**Results for point defects in crystals that contain oxygen: maximum atomic spin moment and maximum gap near the Fermi level**

Calculations with PBEsol, run in CP2K, provide the maximum atomic spin moment and maximum gap near the Fermi level of the 9 point defects in crystals that contain oxygen below. A separate method, r2SCAN, supplies the relaxed crystal structures used here.

| crystal | crystal structure | defect | max. spin moment of an atom (μB) | max. gap near the Fermi level (eV) |
|---|---|---|---|---|
| HfO2 | P2_1/c | Cd-doped, cell of 24 atoms | 0.447 | 3.91 |
| TiO2 | I4_1/amd | La-doped, cell of 30 atoms | 0.216 | 1.93 |
| LiNbO3 | R3c | Pb-doped, cell of 40 atoms | 0.186 | 2.63 |
| Ba3HfTi2O9 | Amm2 | 5.56% N | 0.864 | 1.43 |
| SiO2 | P3_221 | 16.7% Sb | 0.492 | 2.57 |
| WMoO6 | P4mm | O vacancy (next to 1 W), cell of 31 atoms | 0.000 | 0.31 |
| ZnSiO3 | Imm2 | 8.33% N | 0.753 | 1.51 |
| NbInO4 | P2/c | Zn-doped, cell of 24 atoms | 0.145 | 3.16 |
| InBiO3 | R3c | Ti-doped, cell of 40 atoms | 0.925 | 2.36 |

In these crystals, the maximum gap near the Fermi level does not follow the maximum atomic spin moment in any clear way. Cd-doped HfO2 shows the largest maximum gap near the Fermi level in the table, at 3.91 eV, while the O vacancy in WMoO6 shows the smallest maximum gap near the Fermi level, at 0.31 eV.